### Density, volume per atom and formation energy across crystals that contain platinum

The table below lists the density, volume per atom and formation energy of 13 crystals that contain platinum, calculated with PET-OMAD-S in UPET.

| crystal | structure | density (g/cm³) | volume per atom (Å³) | formation energy (eV/atom) |
|---|---|---|---|---|
| Au3Pt5 | I4/mmm | 20.749 | 15.7 | 0.06 |
| TaPt | P4/mmm | 19.689 | 15.9 | −0.66 |
| Pt6Si2Pb | P-62m | 16.656 | 15.9 | −0.32 |
| Pt6Si2Sn | P-62m | 16.078 | 15.4 | −0.50 |
| InPt2P | Pmn2_1 | 13.241 | 16.8 | −0.47 |
| Cu2AgPt | Pmm2 | 13.054 | 13.7 | 0.00 |
| Pt2Bi3P | P2_1 | 12.784 | 22.7 | −0.26 |
| PtGe2 | P6/mmm | 11.311 | 16.7 | 0.21 |
| LiCdPtSn | F-43m | 10.497 | 17.1 | −0.50 |
| Nb6GaPt | Pm-3 | 10.124 | 16.9 | −0.33 |
| Pt2Si3 | P6_3/mmc | 9.975 | 15.8 | −0.58 |
| ZrPtSi2 | Pmc2_1 | 8.760 | 16.2 | −0.68 |
| Cs2PtGe2 | P-3m1 | 4.593 | 43.8 | −0.04 |

Set against the formation energy, the density of these crystals shows no evident trend. The highest formation energy in the table, 0.21 eV/atom, is found for PtGe2. At the other end, ZrPtSi2 has the lowest formation energy, −0.68 eV/atom.